### The minimum direct gap, electron affinity and ionisation energy of films with (001) faces that contain oxygen

Calculations with PBE in VASP 6.6.1 yield the minimum direct gap, electron affinity and ionisation energy of the 11 films with (001) faces that contain oxygen in the table. The crystal structures had been relaxed beforehand with PBEsol.

| crystal | crystal structure | film | minimum direct gap (eV) | electron affinity (eV) | ionisation energy (eV) |
|---|---|---|---|---|---|
| SnO2(001) | P4_2/mnm | 8.0 Å | 0.64 | 5.78 | 6.4 |
| SnSO(001) | P2_13 | 11.5 Å | 1.09 | 5.14 | 6.2 |
| Bi2O3(001) | Pccn | 8.4 Å | 1.79 | 4.59 | 6.4 |
| MoPbO4(001) | I4_1/a | 12.0 Å | 2.62 | 4.44 | 7.0 |
| ZrTiO4(001) | I4_1/a | 7.8 Å | 3.20 | 4.32 | 7.4 |
| TiO2(001) | P4_2/mnm | 5.9 Å | 2.75 | 4.08 | 6.8 |
| SiGeN2O(001) | P2_1 | 9.6 Å | 2.96 | 3.76 | 6.5 |
| ZrO2(001) | – | 8 Å, O at the surface | 3.96 | 3.14 | 7.1 |
| ZrHfO4(001) | P2_1/c | 8.0 Å | 3.39 | 2.95 | 6.3 |
| LaNbO4(001) | I4_1/a | 11.5 Å | 4.01 | 2.94 | 6.9 |
| HfO2(001) | – | 8 Å, Hf at the surface | 3.21 | 2.04 | 5.2 |

The minimum direct gap of LaNbO4(001), 4.01 eV, is the largest in the table, and that of SnO2(001), 0.64 eV, is the smallest. As a tendency, crystals whose minimum direct gap is larger have a smaller electron affinity. The tendency does not hold for ZrO2(001) and HfO2(001): the minimum direct gap of ZrO2(001) is larger (3.96 eV against 3.21 eV), but its electron affinity, 3.14 eV, is larger than that of HfO2(001), 2.04 eV.